## Calculated minimum optical phonon frequency, maximum zone-centre phonon frequency without LO shift and isotopically pure lattice thermal conductivity at 300 K of crystals that contain lanthanum

For this numerical experiment the minimum optical phonon frequency, maximum zone-centre phonon frequency without LO shift and isotopically pure lattice thermal conductivity at 300 K of 6 crystals that contain lanthanum were calculated with PBEsol, using VASP, and the results are collected in the following table. The mean atomic mass is included for comparison. It follows from the formula and is not an outcome of the calculations.

| crystal | structure | min. optical phonon at Γ (cm⁻¹) | mean atomic mass (u) | max. phonon at Γ, no LO shift (cm⁻¹) | lattice thermal conductivity at 300 K, single isotopes (W/(m K)) |
|---|---|---|---|---|---|
| LaSc3N4 | P-43m | 151.9 | 41.23 | 582.3 | 22 |
| LaSCl | P4/nmm | −51.5 | 68.81 | 293.2 | 3 |
| NaLaSe2 | R-3m | 109.1 | 79.96 | 177.3 | 3 |
| LaBi2ClO4 | P4/mmm | 51.9 | 82.04 | 506.2 | 5 |
| NaLi2LaBi2 | P-3m1 | 66.9 | 98.96 | 335.9 | 3 |
| KLaTe2 | R-3m | 87.8 | 108.30 | 146.2 | 2 |

The maximum zone-centre phonon frequency without LO shift and the isotopically pure lattice thermal conductivity at 300 K broadly rise together: crystals whose maximum zone-centre phonon frequency without LO shift is higher usually also have a higher isotopically pure lattice thermal conductivity at 300 K. Negative numbers in the following table of phonon frequencies represent imaginary frequencies. Their presence means that the structure is not stable in the form considered here.